Crystals of space group Cmmm that contain oxygen, band gaps

Calculated values, LDA (VWN) in FLEUR: band gaps for 9 crystals of space group Cmmm that contain oxygen, one row per crystal. Geometries: relaxed earlier with LDA, then kept fixed for these calculations. I took the mean atomic mass from the formula, not from the calculations.

```
crystal	band gap (eV)	mean atomic mass (u)
SiPbO4	0.22	49.88
TiPbO4	0.84	53.18
NbAlO4	1.41	30.65
SiGeO4	3.31	27.45
GePbO4	0.00	57.30
HfNb2Pb3O9	0.00	75.33
HfSiO4	1.79	45.10
SnSiO4	2.33	35.13
TiSiO4	1.03	23.32
```

Averaged over the 4 crystals that contain lead, the band gap is 0.27 eV. For the rest it is 1.97 eV. The mean atomic mass and the band gap tend to move in opposite directions in this table, although a few rows break the pattern. I note SnSiO4 as an exception. Against TiSiO4, it has the higher mean atomic mass (35.13 u against 23.32 u), while its band gap is larger (2.33 eV against 1.03 eV).